Band gap and net spin moment per atom of crystals that contain fluorine

The rows hold 13 crystals that contain fluorine. Their band gap and net spin moment per atom are calculated values, obtained with r2SCAN in GPAW. The mean atomic mass was not computed. It is read off the chemical formula.

| crystal | structure | band gap (eV) | mean atomic mass (u) | net moment per atom (μB) |
|---|---|---|---|---|
| TiVF6 | Fm-3m | 0.518 | 26.6 | 0.000 |
| Mg2ZnCoF8 | P-1 | 1.990 | 27.1 | 0.250 |
| VCrF6 | R-3 | 1.072 | 27.1 | 0.625 |
| CrF3 | R-3c | 2.345 | 27.2 | 0.750 |
| FeF3 | R-3c | 1.503 | 28.2 | 1.250 |
| NiF3 | R-3c | 0.000 | 28.9 | 0.250 |
| FeOF | Pmn2_1 | 1.819 | 30.3 | 0.000 |
| RbFeF4 | P4/mmm | 2.414 | 36.2 | 0.000 |
| CuClF | half-Heusler | 0.000 | 39.3 | 0.333 |
| RbMnF3 | cubic perovskite | 3.530 | 39.5 | 0.000 |
| BaCoF4 | Cmc2_1 | 1.667 | 45.4 | 0.500 |
| NiAuF6 | P-3 | 0.000 | 46.2 | 0.125 |
| Ba2NiF6 | I4/mmm | 2.526 | 49.7 | 0.222 |

The net spin moment per atom does not follow the band gap in any clear way.